What follows is a table of 13 crystals that contain selenium, each given with its density, mean nearest-neighbour distance, formation energy and minimum direct gap. None of these figures was measured: they come from calculations with PBEsol, carried out in VASP.

```
crystal            density (g/cm³)  mean nearest-neighbour distance (Å)  formation energy (eV/atom)  minimum direct gap (eV)
Cd3HgSe2S2 (Pmm2)            5.918                               2.5737                     -0.4815                    0.237
B2Se3 (P3_121)               4.091                               1.9460                      0.0680                    1.563
Li2Ag2TeSe (P4mm)            6.139                               2.7303                     -0.5760                    0.282
NbCu3Se2S2 (Cmm2)            5.024                               2.3408                     -0.5638                    1.888
HgPb2Te2Se (P3m1)            6.684                               2.8849                     -0.1610                    0.560
GePb4TeSe4 (R3m)             8.003                               2.9689                     -0.4384                    0.248
Mg6Se5S (P3m1)               3.107                               2.5341                     -1.2492                    2.615
Zn3HgSe2S2 (Pmm2)            5.773                               2.3923                     -0.5795                    0.649
Cd3Se2S (R3)                 5.394                               2.5716                     -0.5748                    0.641
K3BaSe2I (P4/mmm)            3.071                               3.3083                     -1.3634                    1.018
Zn2HgSeS2 (P3m1)             5.892                               2.3885                     -0.5266                    0.529
Cd5Se4S (I-4m2)              5.490                               2.6065                     -0.5681                    0.547
Ga4SeS3 (Pm)                 4.139                               2.3376                     -0.5567                    1.942
```

The largest minimum direct gap in the table belongs to Mg6Se5S (2.615 eV), the smallest to Cd3HgSe2S2 (0.237 eV). A higher density usually goes along with a smaller minimum direct gap, although the pattern is not strict. One departure from the rule concerns Ga4SeS3 and K3BaSe2I. Although Ga4SeS3 has the higher density (4.139 g/cm³, compared with 3.071 g/cm³), its minimum direct gap of 1.942 eV is larger than the 1.018 eV of K3BaSe2I.